## Band gap, formation energy and maximum zone-centre phonon frequency without LO shift of crystals of space group R-3 from calculation

The table lists 10 crystals of space group R-3 with their band gap, formation energy and maximum zone-centre phonon frequency without LO shift, calculated with PBEsol in Quantum ESPRESSO.

| crystal | band gap (eV) | formation energy (eV/atom) | max. phonon at Γ, no LO shift (cm⁻¹) |
|---|---|---|---|
| KBrF6 | 3.890 | -1.5764 | 563 |
| LiBrF6 | 3.745 | -1.4538 | 574 |
| ZrCdO3 | 3.116 | -2.5101 | 630 |
| CsNbF6 | 5.589 | -3.1997 | 656 |
| NbGaF6 | 3.206 | -2.7623 | 657 |
| La2ScAlO6 | 4.393 | -3.5021 | 720 |
| MgSiO3 | 6.034 | -2.8452 | 774 |
| Li2NbSbO6 | 2.809 | -2.1699 | 826 |
| MgCdC2O6 | 3.687 | -1.7794 | 1422 |
| Li2MgC2O6 | 4.500 | -2.0261 | 1434 |

Sorting the crystals by formation energy gives no clear pattern in their maximum zone-centre phonon frequency without LO shift.

Calculations with PBEsol tend to give band gaps below experiment.